For 21 point defects in crystals that contain selenium, the outward shift of the neighbours and maximum shift of a host atom were calculated with Stillinger-Weber using LAMMPS 22 Jul 2025, and the results are collected in the table below.

| crystal | crystal structure | defect | mean outward shift of neighbours (Å) | max. shift of a host atom (Å) |
|---|---|---|---|---|
| Cd4Hg2Se3S3 | P3m1 | Hg-on-Cd antisite (site 2 of 4), cell of 36 atoms | 0.01 | 0.0 |
| ZnCd5Se2S4 | Cm | Cd vacancy (site 4 of 5), cell of 23 atoms | -0.03 | 0.1 |
| Zn6Te3Se2S | Pm | Se vacancy (site 1 of 2), cell of 23 atoms | 0.02 | 0.1 |
| Zn3Cd2Te4Se | R3m | Zn-on-Cd antisite (next to 3 Se and 1 Te), cell of 30 atoms | -0.12 | 0.1 |
| ZnCdSeS | Pmm2 | Zn-on-Cd antisite, +0.75% biaxial strain in the (100) plane, cell of 32 atoms | -0.11 | 0.1 |
| ZnCd5Se3S3 | P3m1 | Cd vacancy (site 1 of 5), cell of 35 atoms | 0.01 | 0.0 |
| Cd5Se2S3 | R3m | S vacancy (site 2 of 3), cell of 29 atoms | 0.03 | 0.0 |
| ZnCd3Se3S | R3m | Se vacancy, cell of 31 atoms | -0.01 | 0.1 |
| Hg8Te2Se3S3 | P3m1 | Se-on-S antisite (site 1 of 3), cell of 48 atoms | 0.08 | 0.1 |
| Cd4SeS3 | P3m1 | Cd vacancy (site 1 of 4), cell of 31 atoms | 0.01 | 0.0 |
| Zn6SeS5 | P3m1 | Zn vacancy (site 4 of 6), cell of 35 atoms | -0.33 | 0.3 |
| Zn6Se5S | Cm | Zn vacancy (site 4 of 6), cell of 23 atoms | -0.35 | 0.4 |
| Zn2SeS | P-4m2 | Zn-on-Se antisite, cell of 32 atoms | 0.06 | 0.1 |
| ZnCd3Se2S2 | Cm | Cd vacancy (next to 2 S and 2 Se), cell of 31 atoms | -0.13 | 0.4 |
| Zn5Se2S3 | R3m | S vacancy (site 2 of 3), cell of 29 atoms | 0.02 | 0.0 |
| HgSe | I-4m2 | Hg vacancy, −0.75% biaxial strain in the (001) plane, cell of 31 atoms | -0.57 | 0.6 |
| Zn2TeSe | R3m | Te vacancy, +0.5% biaxial strain in the (0001) plane, cell of 27 atoms | -0.09 | 0.1 |
| Zn2Cd3Se2S3 | R3m | S vacancy (next to 4 Cd), cell of 29 atoms | -0.03 | 0.0 |
| Zn4Cd3HgSe8 | R3m | Zn vacancy (site 2 of 2), cell of 31 atoms | -0.24 | 0.7 |
| Zn2Cd2TeSe2S | P3m1 | Cd-on-Te antisite, cell of 32 atoms | 0.01 | 0.0 |
| W2SeS3 | – | Se-on-S antisite (site 3 of 3), sheet, cell of 36 atoms | 0.02 | 0.0 |

The largest outward shift of the neighbours in the table belongs to the Se-on-S antisite in Hg8Te2Se3S3, at 0.08 Å, and the smallest to the Hg vacancy in HgSe, at -0.57 Å. Sorting the table by outward shift of the neighbours shows the maximum shift of a host atom generally decreasing, with some exceptions. For the Se-on-S antisite in Hg8Te2Se3S3 and the S vacancy in Zn2Cd3Se2S3 the pattern is reversed: the Se-on-S antisite in Hg8Te2Se3S3 has the larger outward shift of the neighbours (0.08 Å vs -0.03 Å) but the larger maximum shift of a host atom (0.1 Å vs 0.0 Å). The comparison of the Zn-on-Se antisite in Zn2SeS with the Hg-on-Cd antisite in Cd4Hg2Se3S3 also runs counter to the trend. With 0.06 Å, the Zn-on-Se antisite in Zn2SeS has the larger outward shift of the neighbours (the value for the Hg-on-Cd antisite in Cd4Hg2Se3S3 is 0.01 Å), but its maximum shift of a host atom of 0.1 Å is larger than the 0.0 Å obtained for the Hg-on-Cd antisite in Cd4Hg2Se3S3. For the 17 entries that contain sulfur, the mean outward shift of the neighbours comes to -0.04 Å. For all other entries it is -0.26 Å.